### Lattice parameter a and density of crystals of space group P-6m2 that contain antimony

Below are the calculated lattice parameter a and density of 11 crystals of space group P-6m2 that contain antimony. The calculations used r2SCAN+rVV10 as implemented in VASP 6.6.1. The mean atomic mass in the table comes from the formula of each crystal rather than from the calculations.

```json
[
  {"crystal": "ScPbSbBr2", "a (Å)": 4.622, "density (g/cm³)": 4.06, "mean atomic mass (u)": 106.74},
  {"crystal": "TlSb2P3", "a (Å)": 4.708, "density (g/cm³)": 5.40, "mean atomic mass (u)": 90.14},
  {"crystal": "Cr2SbTe", "a (Å)": 4.040, "density (g/cm³)": 6.65, "mean atomic mass (u)": 88.34},
  {"crystal": "CaZnGeSb2", "a (Å)": 4.311, "density (g/cm³)": 4.92, "mean atomic mass (u)": 84.32},
  {"crystal": "GaBSb2", "a (Å)": 4.108, "density (g/cm³)": 4.80, "mean atomic mass (u)": 81.01},
  {"crystal": "AlBSb2", "a (Å)": 4.140, "density (g/cm³)": 3.91, "mean atomic mass (u)": 70.33},
  {"crystal": "GaSb2P3", "a (Å)": 4.500, "density (g/cm³)": 4.56, "mean atomic mass (u)": 67.69},
  {"crystal": "BSb", "a (Å)": 3.718, "density (g/cm³)": 4.73, "mean atomic mass (u)": 66.28},
  {"crystal": "AlBSbN", "a (Å)": 3.460, "density (g/cm³)": 3.60, "mean atomic mass (u)": 43.39},
  {"crystal": "B3SbN2", "a (Å)": 3.120, "density (g/cm³)": 3.51, "mean atomic mass (u)": 30.37},
  {"crystal": "Al2B2SbN3", "a (Å)": 3.704, "density (g/cm³)": 3.52, "mean atomic mass (u)": 29.92}
]
```

The lattice parameter a ranges from 3.120 Å for B3SbN2 to 4.708 Å for TlSb2P3. Crystals with a higher mean atomic mass tend to have a larger lattice parameter a as well, though not in every case. A departure from this pattern is seen for Cr2SbTe and GaSb2P3. Their mean atomic masses are 88.34 u and 67.69 u, so Cr2SbTe has the higher mean atomic mass, but the lattice parameters a are 4.040 Å and 4.500 Å, so the lattice parameter a of Cr2SbTe is smaller. Among the 3 crystals that contain nitrogen, the lattice parameter a averages 3.428 Å. For the remaining crystals, the average is 4.268 Å.